## Computed elastic constant C12, elastic constant C44 and minimum optical phonon frequency of crystals that contain lanthanum

The following 8 crystals that contain lanthanum were calculated with r2SCAN in the unnamed code, and the table reports their elastic constant C12, elastic constant C44 and minimum optical phonon frequency.

```
crystal            C12 (GPa)  C44 (GPa)  min. optical phonon at Γ (cm⁻¹)
LaH2F (P6/mmm)          27.8        4.5                            60.95
LaGaRu (P4/nmm)         64.8        9.7                            75.54
LaCd2Ge2 (P-3m1)        41.2       17.7                            60.82
LaScPb (I4/mmm)         44.6       20.0                            54.98
LaTaSi2O8 (I-4m2)       52.1       61.2                            95.85
LaScO3 (P3m1)          155.4       63.1                           130.05
La2O3 (P-3m1)          127.0       63.8                           102.23
LaSc2N3 (P-3m1)         99.7      112.5                            80.24
```

The highest minimum optical phonon frequency in the table belongs to LaScO3 (130.05 cm⁻¹), and the lowest to LaScPb (54.98 cm⁻¹). Crystals with a higher elastic constant C12 tend to have a higher minimum optical phonon frequency as well, although the trend is not without exceptions.

LaScPb and LaH2F run counter to this tendency. LaScPb has the higher elastic constant C12 of the two, 44.6 GPa against 27.8 GPa, but a lower minimum optical phonon frequency, 54.98 cm⁻¹ against 60.95 cm⁻¹. A mean minimum optical phonon frequency of 109.38 cm⁻¹ is found for the 3 crystals that contain oxygen, against 66.51 cm⁻¹ for all other entries.